For 12 crystals that contain oxygen, the table gives net spin moments per atom. The values come from HSE03 calculations that I run in the unnamed code. The geometries are those relaxed with PBEsol, a separate step with another method. The mean atomic mass is not a calculated result. It follows from the formula alone.

| crystal | net moment per atom (μB) | mean atomic mass (u) |
|---|---|---|
| Eu3In2O5F2 (I4/mmm) | 1.75 | 66.96 |
| Y2Mn2O7 (Fd-3m) | 0.55 | 36.33 |
| V3WO8 (Cmmm) | 0.42 | 38.72 |
| LaYV2O6 (P-3m1) | 0.40 | 42.57 |
| PrO2 (fluorite) | 0.33 | 57.64 |
| NbV3O8 (Cm) | 0.33 | 31.14 |
| TiV3O8 (Cmmm) | 0.25 | 27.39 |
| MnCoC2O6 (R-3) | 0.20 | 23.39 |
| TiNbO4 (P-4m2) | 0.17 | 34.13 |
| VPO4 (Cmmm) | 0.00 | 24.32 |
| AlFeO3 (R32) | 0.00 | 26.16 |
| Co3O4 (Fd-3m) | 0.00 | 34.40 |

As a rule, though not a strict one, a crystal with a larger net spin moment per atom also has a higher mean atomic mass. Compare Y2Mn2O7 with PrO2. The net spin moment per atom is 0.55 μB for Y2Mn2O7 and 0.33 μB for PrO2. The mean atomic mass is 36.33 u and 57.64 u. So Y2Mn2O7 has the larger net spin moment per atom and yet the lower mean atomic mass.